Here we collect 16 crystals of two elements together with their c/a ratio and band gap. Every value was calculated with PBE+D3(BJ), using the unnamed plane-wave code.

```json
[
  {"crystal": "BN", "structure": "P6_3/mmc", "c/a": 2.640, "band gap (eV)": 4.24},
  {"crystal": "ScCl3", "structure": "R-3", "c/a": 2.790, "band gap (eV)": 3.67},
  {"crystal": "Li2O", "structure": "P-3m1", "c/a": 1.133, "band gap (eV)": 2.57},
  {"crystal": "PbI2", "structure": "2H-MoS2 type", "c/a": 3.376, "band gap (eV)": 1.99},
  {"crystal": "CrI3", "structure": "BiI3 type", "c/a": 2.857, "band gap (eV)": 1.08},
  {"crystal": "MoS2", "structure": "3R-MoS2 type", "c/a": 5.706, "band gap (eV)": 0.77},
  {"crystal": "MoSe2", "structure": "2H-MoS2 type", "c/a": 3.885, "band gap (eV)": 0.74},
  {"crystal": "HgI2", "structure": "2H-MoS2 type", "c/a": 3.404, "band gap (eV)": 0.34},
  {"crystal": "Bi2Te3", "structure": "tetradymite", "c/a": 6.904, "band gap (eV)": 0.26},
  {"crystal": "Bi2Se3", "structure": "tetradymite", "c/a": 6.864, "band gap (eV)": 0.16},
  {"crystal": "Sb2Te3", "structure": "tetradymite", "c/a": 6.975, "band gap (eV)": 0.09},
  {"crystal": "PtSe2", "structure": "2H-MoS2 type", "c/a": 3.071, "band gap (eV)": 0.00},
  {"crystal": "W2N", "structure": "P4/mmm", "c/a": 1.404, "band gap (eV)": 0.00},
  {"crystal": "PtSe2", "structure": "CdI2 type", "c/a": 1.277, "band gap (eV)": 0.00},
  {"crystal": "SnSe2", "structure": "2H-MoS2 type", "c/a": 3.001, "band gap (eV)": 0.00},
  {"crystal": "GeS2", "structure": "2H-MoS2 type", "c/a": 3.099, "band gap (eV)": 0.00}
]
```

For these crystals, the c/a ratio does not rise or fall in any regular way with the band gap.